# Calculated band gaps for a set of crystals of space group P4_2/mnm

The following table reports calculated values of the band gaps for 7 crystals of space group P4_2/mnm, obtained at the LDA level in FLEUR MaX-R8.1. Structural relaxation preceded the calculations and was performed with r2SCAN. Unlike the other entries, the mean atomic mass is taken from the formula rather than from the calculations.

| crystal | mean atomic mass (u) | band gap (eV) |
|---|---|---|
| SiC | 20.0 | 1.938 |
| ZnF2 | 34.5 | 3.374 |
| ZnO | 40.7 | 0.734 |
| GaN | 41.9 | 1.938 |
| GaP | 50.3 | 0.980 |
| BiO2 | 80.3 | 0.000 |
| PbBr2 | 122.3 | 2.361 |

The largest band gap in the set belongs to ZnF2 (3.374 eV), and the smallest to BiO2 (0.000 eV). Across the table, the band gap and the mean atomic mass appear largely unrelated.